Listed here are 10 point defects in crystals that contain carbon together with their distance to the site's neighbours and change in volume per atom, as calculated in VASP 6.6.1 at the r2SCAN level.

```
crystal	crystal structure	defect	mean distance to neighbours (Å)	change in volume (%)
LiC6	P6/mmm	8.33% B	1.5008	4.4
NbC	rock salt	6.25% Cl	2.5366	3.5
Hf2TlC	P6_3/mmc	25% S	2.5407	3.2
Ti8C5	R-3m	B-doped, cell of 26 atoms	2.2196	1.4
Hf2Ti2CN3	P4/mmm	B-doped, cell of 32 atoms	2.2277	0.6
SnC	zinc blende	12.5% N	2.2027	0.4
MgCN2	P6_3/mmc	5.56% B	1.3237	0.1
Zr3CN	R3c	O-doped, cell of 30 atoms	2.3275	-0.1
Zr6CN5	Cmmm	20% O	2.3281	-0.1
Y3InC	Pm-3m	12.5% N	2.4471	-0.8
```

The distance to the site's neighbours ranges from 1.3237 Å for MgCN2 with 5.56% B to 2.5407 Å for Hf2TlC with 25% S. Within this set, the distance to the site's neighbours and the change in volume per atom vary largely independently of each other.